**Films with (11-20) faces and their computed surface energy, density of states near the Fermi level and work function**

Below are surface energy, density of states near the Fermi level and work function of 10 films with (11-20) faces. They come from PBEsol calculations run in Quantum ESPRESSO 7.5.

\begin{tabular}{lrrrrr}
\hline
crystal & crystal structure & film & surface energy (J/m²) & DOS within 0.2 eV of the Fermi level (states/eV per atom) & work function (eV) \\
\hline
NbWMo(11-20) & P3m1 & 11.2 Å & 3.09 & 0.706 & 4.6 \\
TiCu(11-20) & WC type & 4.0 Å & 1.79 & 1.257 & 3.7 \\
Ti2Sn(11-20) & P6\_3/mmc & 7.0 Å & 1.61 & 1.319 & 4.3 \\
Al(11-20) & hcp & 11.4 Å & 1.13 & 0.452 & 4.1 \\
NiTeSe(11-20) & P3m1 & 9.2 Å & 0.78 & 0.513 & 4.8 \\
PdTe2(11-20) & CdI2 type & 6.1 Å & 0.70 & 0.387 & 4.9 \\
NiTe(11-20) & NiAs type & 7.9 Å & 0.68 & 0.647 & 4.6 \\
Si2GeC(11-20) & R3m & 8.4 Å & 0.66 & 0.285 & 4.4 \\
CdGeP2(11-20) & R3m & 6.0 Å & 0.52 & 0.348 & 5.2 \\
Cs2TiPCl(11-20) & P-6m2 & 8.5 Å & -0.05 & 0.491 & 2.0 \\
\hline
\end{tabular}

The highest density of states near the Fermi level belongs to Ti2Sn(11-20). The lowest belongs to Si2GeC(11-20). Sorting by the surface energy roughly sorts the crystals by the density of states near the Fermi level as well, in the same direction.

Al(11-20) and NiTe(11-20) go against the tendency. The surface energy is higher for Al(11-20), at 1.13 J/m² against 0.68 J/m². Its density of states near the Fermi level is still lower, at 0.452 states/eV per atom against 0.647 states/eV per atom. Averaged over the 3 crystals that contain titanium, the density of states near the Fermi level is 1.022 states/eV per atom. The remaining crystals give 0.477 states/eV per atom.